Runs with PBEsol in GPAW give the defect formation energy and gap between filled and empty levels of 12 tellurium vacancies shown below.

```
crystal       crystal structure                                                                 defect  defect formation energy (eV)  gap between filled and empty levels (eV)
BiSbTeSe2                     –            Te vacancy (next to 4 Bi and 2 Sb), sheet, cell of 19 atoms                           1.7                                     0.000
Te                       P3_121                                           Te vacancy, cell of 26 atoms                           1.0                                     0.000
Sb4AsTe4Br                    –                      Te vacancy (site 2 of 4), sheet, cell of 19 atoms                           1.4                                     0.000
InBi2SbTe6                    –                      Te vacancy (site 5 of 6), sheet, cell of 19 atoms                           1.0                                     0.043
Cd3Hg3Te4Se2                 Cm                   Te vacancy (next to 3 Cd and 1 Hg), cell of 23 atoms                           1.9                                     0.221
Bi3SbTe4Se2                   –            Te vacancy (next to 1 Bi and 2 Sb), sheet, cell of 19 atoms                           1.3                                     0.369
SrGa2Te4                   Cccm                             Te vacancy (site 1 of 2), cell of 27 atoms                           1.8                                     0.392
GaInTe2                       –                     Te vacancy (next to 3 Ga), sheet, cell of 35 atoms                           2.7                                     0.487
NaSbTe2                    R-3m                                           Te vacancy, cell of 27 atoms                           1.8                                     0.609
KLiTe                    P4/nmm  Te vacancy, +1.5% biaxial strain in the (001) plane, cell of 23 atoms                           3.9                                     0.798
Zn2TeSe                    P3m1                                           Te vacancy, cell of 35 atoms                           2.7                                     0.804
ZnCd3Te4                  P-43m                                           Te vacancy, cell of 31 atoms                           2.5                                     1.262
```

Sorting by defect formation energy roughly sorts by gap between filled and empty levels too: the higher the defect formation energy, the larger the gap between filled and empty levels, on the whole. Exceptions exist, among them the Te vacancy in BiSbTeSe2 and the Te vacancy in InBi2SbTe6. The defect formation energy of the Te vacancy in BiSbTeSe2 is higher (1.7 eV versus 1.0 eV), while its gap between filled and empty levels is smaller (0.000 eV versus 0.043 eV). Splitting the table gives a mean defect formation energy of 1.4 eV for the 5 crystals that contain antimony and 2.4 eV for the rest.

These are neutral defects. Their energies count atoms as exchanged with the pure elements.